Table of ionisation energy, band gap, mean nearest-neighbour distance and electron affinity for films that contain antimony

This table lists the ionisation energy, band gap, mean nearest-neighbour distance and electron affinity of 13 films that contain antimony, calculated with PBEsol in the unnamed code.

| crystal | crystal structure | film | ionisation energy (eV) | band gap (eV) | mean nearest-neighbour distance (Å) | electron affinity (eV) |
|---|---|---|---|---|---|---|
| BSbO4(110) | I4_1/amd | 6.7 Å | 8.061 | 1.47 | 1.595 | 6.593 |
| SbPO4(010) | P2_1/m | 7.3 Å | 6.923 | 3.91 | 1.647 | 3.015 |
| SrBiSbO6(11-20) | P312 | 8.2 Å | 6.913 | 1.02 | 2.031 | 5.889 |
| VSbO4(100) | I-4m2 | 3.9 Å | 6.810 | 2.47 | 1.799 | 4.343 |
| Sr2GaSbO6(100) | I4/m | 8.3 Å | 6.019 | 1.20 | 2.019 | 4.821 |
| LaSbO4(010) | Pbcn | 19.4 Å | 5.321 | 2.76 | 2.036 | 2.559 |
| AlInSbAs(11-20) | P3m1 | 13.0 Å | 4.922 | 0.78 | 2.542 | 4.141 |
| GaInSbAs(11-20) | R3m | 8.6 Å | 4.760 | 0.76 | 2.564 | 3.999 |
| ZnSnSbAs(11-20) | R3m | 8.5 Å | 4.667 | 0.22 | 2.542 | 4.449 |
| ScGe2SbTe5(010) | Cm | 5.9 Å | 4.665 | 0.98 | 2.748 | 3.682 |
| GaAlSb2(110) | I-42d | 17.4 Å | 4.654 | 0.53 | 2.645 | 4.125 |
| GeSb2Te2Se2(0001) | R-3m | 13.0 Å | 4.249 | 0.41 | 2.873 | 3.836 |
| NaCdSb(010) | Pnma | 11.8 Å | 3.904 | 0.24 | 2.946 | 3.662 |

The ionisation energy ranges from 3.904 eV for NaCdSb(010) up to 8.061 eV for BSbO4(110). On the whole, a larger mean nearest-neighbour distance goes along with a lower ionisation energy in this table. SrBiSbO6(11-20) and VSbO4(100) go against the trend. With 2.031 Å against 1.799 Å, SrBiSbO6(11-20) has the larger mean nearest-neighbour distance, yet its ionisation energy of 6.913 eV is higher than the 6.810 eV of VSbO4(100).